## Calculated ionisation energy and band gap of films that contain chlorine

All values of ionisation energy and band gap in the table refer to 6 films that contain chlorine and were computed with VASP 6.6.1 at the revTPSS level. The crystal structures used in these calculations had previously been relaxed at the r2SCAN level.

| crystal | crystal structure | film | ionisation energy (eV) | band gap (eV) |
|---|---|---|---|---|
| LiCl(110) | rock salt | 14.3 Å | 6.8 | 5.53 |
| LiAgCl2(10-10) | R-3m | 8.6 Å | 5.9 | 2.05 |
| CsClO4(001) | F-43m | 12.1 Å | 7.0 | 5.97 |
| Cs2SnCl6(111) | Fm-3m | 6.2 Å | 6.9 | 3.29 |
| KClO3(010) | P2_1/m | 5.6 Å | 6.9 | 5.91 |
| CsAgCl2(001) | Cmcm | 11.1 Å | 5.4 | 2.92 |

Of all entries, CsClO4(001) shows the largest band gap, 5.97 eV, and LiAgCl2(10-10) the smallest, 2.05 eV. In general, a larger band gap goes along with a higher ionisation energy in this set. For LiCl(110) and Cs2SnCl6(111) the tendency does not hold. With 5.53 eV, the band gap of LiCl(110) is larger than the 3.29 eV of Cs2SnCl6(111), yet its ionisation energy, 6.8 eV, is lower than 6.9 eV.